Crystals of space group P3m1: minimum direct gaps

So far, 7 crystals of space group P3m1 have been calculated with HSE06 in VASP, and their minimum direct gaps are listed in the table. All structures come from an earlier relaxation with PBE+D3(BJ). As for the mean atomic mass, it is given by the formula rather than computed.

| crystal | mean atomic mass (u) | minimum direct gap (eV) |
|---|---|---|
| YScO3 | 36.4 | 5.8 |
| SrGeCO | 47.1 | 2.4 |
| Mo3SnSe3S5 | 67.0 | 0.8 |
| Sn5Se9S | 89.1 | 1.4 |
| LaScTe3 | 113.3 | 1.8 |
| Mo2SeS3 | 61.2 | 1.8 |
| ScGaS3 | 42.2 | 2.3 |

Among these crystals, YScO3 has the largest minimum direct gap (5.8 eV) and Mo3SnSe3S5 the smallest (0.8 eV). In general, the minimum direct gap is smaller where the mean atomic mass is higher, with some exceptions. Against this trend, LaScTe3 has a higher mean atomic mass than Mo3SnSe3S5 (113.3 u and 67.0 u), but its minimum direct gap of 1.8 eV is larger than the 0.8 eV of Mo3SnSe3S5. For the rest of the table the mean minimum direct gap is 3.3 eV, whereas the 4 crystals that contain sulfur average 1.6 eV.